A table of maximum shift of a host atom and outward shift of the neighbours for point defects in crystals that contain zirconium

The table below lists the maximum shift of a host atom and outward shift of the neighbours of 9 point defects in crystals that contain zirconium, all calculated with CHGNet 0.3.0 in the chgnet package.

```json
[
  {"crystal": "ZrHfO4", "crystal structure": "P-4m2", "defect": "Hf vacancy, cell of 23 atoms", "max. shift of a host atom (Å)": 0.33, "mean outward shift of neighbours (Å)": 0.322},
  {"crystal": "ZrHf2Se3S3", "crystal structure": "–", "defect": "S vacancy (next to 1 Hf and 2 Zr), sheet, cell of 26 atoms", "max. shift of a host atom (Å)": 0.23, "mean outward shift of neighbours (Å)": 0.204},
  {"crystal": "ZrSi5C6", "crystal structure": "R3", "defect": "Si vacancy (site 3 of 3), cell of 23 atoms", "max. shift of a host atom (Å)": 0.14, "mean outward shift of neighbours (Å)": 0.115},
  {"crystal": "ZrHfTi2N2", "crystal structure": "Cmmm", "defect": "Hf vacancy, cell of 23 atoms", "max. shift of a host atom (Å)": 0.09, "mean outward shift of neighbours (Å)": 0.091},
  {"crystal": "Ba2ZrHfO6", "crystal structure": "P4/mmm", "defect": "Hf-on-Zr antisite, cell of 40 atoms", "max. shift of a host atom (Å)": 0.02, "mean outward shift of neighbours (Å)": -0.018},
  {"crystal": "Zr3HfO8", "crystal structure": "Amm2", "defect": "Hf-on-Zr antisite (site 2 of 2), cell of 24 atoms", "max. shift of a host atom (Å)": 0.05, "mean outward shift of neighbours (Å)": -0.040},
  {"crystal": "ZrVF6", "crystal structure": "Fm-3m", "defect": "Zr-on-V antisite, cell of 32 atoms", "max. shift of a host atom (Å)": 0.06, "mean outward shift of neighbours (Å)": -0.046},
  {"crystal": "Zr2HfTiSi4", "crystal structure": "Pm", "defect": "Zr vacancy (site 1 of 2), cell of 31 atoms", "max. shift of a host atom (Å)": 0.13, "mean outward shift of neighbours (Å)": -0.082},
  {"crystal": "ZrSiC2", "crystal structure": "R3m", "defect": "Si-on-Zr antisite, cell of 28 atoms", "max. shift of a host atom (Å)": 0.34, "mean outward shift of neighbours (Å)": -0.220}
]
```

The maximum shift of a host atom ranges from 0.02 Å for the Hf-on-Zr antisite in Ba2ZrHfO6 up to 0.34 Å for the Si-on-Zr antisite in ZrSiC2. For these crystals, the maximum shift of a host atom and the outward shift of the neighbours appear to vary independently of each other.